The density of states near the Fermi level and bulk modulus of crystals of two elements

For this exercise, the density of states near the Fermi level and bulk modulus of 9 crystals of two elements were calculated with r2SCAN+D3(BJ), using the unnamed code, and collected in the table below. The mean atomic mass needed no calculation of the kind described above, since it followed from the formula alone.

```
crystal            mean atomic mass (u)  DOS within 0.2 eV of the Fermi level (states/eV per atom)  bulk modulus (GPa)
NbTe2 (P6_3/mmc)                    116                                                       0.98               36.86
YI (P-3m1)                          108                                                       1.45               24.38
Cu3Sn (Pmmn)                         77                                                       0.25              135.01
NiSe2 (P6_3mc)                       72                                                       0.41               59.51
NiS2 (P6_3mc)                        41                                                       0.31               55.00
CuI2 (P4_2/nmc)                     106                                                       0.99               20.16
Cu3Sn (P6_3/mmc)                     77                                                       0.24              134.55
NbS2 (P6_3/mmc)                      52                                                       0.89               53.50
PdSe2 (CdI2 type)                    88                                                       0.38               61.50
```

- On the whole, the bulk modulus was lower where the density of states near the Fermi level was higher.
- This did not hold for YI and CuI2. Although the density of states near the Fermi level was higher for YI (1.45 states/eV per atom) than for CuI2 (0.99 states/eV per atom), the bulk modulus of YI (24.38 GPa) was higher than that of CuI2 (20.16 GPa).
- Averaged over the 3 crystals that contain copper, the bulk modulus was 96.57 GPa. The remaining crystals averaged 48.46 GPa.